Below are 10 crystals that contain oxygen. Their volume per atom, maximum zone-centre phonon frequency without LO shift, transverse speed of sound and Poisson's ratio were computed at the MACE-MPA-0 level with MACE 0.3.16.

| crystal | structure | volume per atom (Å³) | max. phonon at Γ, no LO shift (cm⁻¹) | transverse speed of sound (km/s) | Poisson's ratio |
|---|---|---|---|---|---|
| Li2NbCr3O8 | R-3m | 11.04 | 621.9 | 3.2 | 0.314 |
| In2CuGeO6 | P-6m2 | 12.11 | 688.8 | 2.4 | 0.385 |
| MnZn5O6 | Cm | 12.70 | 504.6 | 2.6 | 0.372 |
| AlCdNO | Pmc2_1 | 13.07 | 652.1 | 3.0 | 0.331 |
| HfRuPb2O6 | Fm-3m | 13.56 | 756.3 | 2.5 | 0.331 |
| Th2ZrO6 | P-3m1 | 13.68 | 592.0 | 3.2 | 0.315 |
| CaLa2TiO6 | P2_1/c | 13.81 | 638.3 | 3.4 | 0.304 |
| SiSnN2O | Cc | 15.39 | 903.5 | 3.3 | 0.240 |
| BaY2FeO6 | R-3 | 15.72 | 529.9 | 2.2 | 0.349 |
| Y2ZrO5 | Cmcm | 16.11 | 677.9 | 3.2 | 0.353 |

The highest Poisson's ratio in the table belongs to In2CuGeO6, at 0.385. The lowest belongs to SiSnN2O, at 0.240. Compare any two crystals in the table. In most cases, the one with the higher Poisson's ratio has the lower transverse speed of sound. Y2ZrO5 and HfRuPb2O6 run against this tendency. Although Y2ZrO5 has the higher Poisson's ratio (0.353, compared with 0.331 for HfRuPb2O6), its transverse speed of sound of 3.2 km/s is higher than the 2.5 km/s of HfRuPb2O6. Compare BaY2FeO6 and Y2ZrO5. Their Poisson's ratios are nearly equal, 0.349 and 0.353. Their transverse speeds of sound differ clearly, 2.2 km/s against 3.2 km/s.